The table lists volume per atom, band gap and formation energy for 10 crystals that contain lanthanum, calculated with BEEF-vdW in VASP. The mean atomic mass follows directly from each formula and is not an output of the calculations.

<table>
<tr><th>crystal</th><th>volume per atom (Å³)</th><th>band gap (eV)</th><th>mean atomic mass (u)</th><th>formation energy (eV/atom)</th></tr>
<tr><td>La2InSi (Amm2)</td><td>29.618</td><td>0.000</td><td>105.2</td><td>-0.547</td></tr>
<tr><td>La2AlSi (Amm2)</td><td>27.361</td><td>0.000</td><td>83.2</td><td>-0.586</td></tr>
<tr><td>La2ZnSi (Amm2)</td><td>26.802</td><td>0.000</td><td>92.8</td><td>-0.519</td></tr>
<tr><td>La2Si2O7 (C2/m)</td><td>15.084</td><td>4.463</td><td>40.5</td><td>-3.263</td></tr>
<tr><td>La2O3 (R-3)</td><td>19.264</td><td>3.700</td><td>65.2</td><td>-3.449</td></tr>
<tr><td>LaGaO3 (cubic perovskite)</td><td>12.107</td><td>3.404</td><td>51.3</td><td>-2.680</td></tr>
<tr><td>La2O3 (P-3m1)</td><td>16.841</td><td>3.819</td><td>65.2</td><td>-3.525</td></tr>
<tr><td>LaYSi2O7 (C2)</td><td>14.130</td><td>4.539</td><td>36.0</td><td>-3.292</td></tr>
<tr><td>La2TaN3O (Immm)</td><td>15.116</td><td>0.462</td><td>73.8</td><td>-1.787</td></tr>
<tr><td>La2SiGe (Amm2)</td><td>26.525</td><td>0.000</td><td>94.6</td><td>-0.757</td></tr>
</table>

La2ZnSi has the highest formation energy in the table (-0.519 eV/atom), and La2O3 (P-3m1) has the lowest formation energy (-3.525 eV/atom). Crystals with a larger band gap tend to have a lower formation energy. Not every pair fits. Although the band gap of La2Si2O7 is larger than that of La2O3 (R-3) (4.463 eV, 3.700 eV), its formation energy, -3.263 eV/atom, is higher than the -3.449 eV/atom of La2O3 (R-3). Compared with La2O3 (P-3m1), LaYSi2O7 too combines a larger band gap (4.539 eV against 3.819 eV) with a higher formation energy (-3.292 eV/atom against -3.525 eV/atom).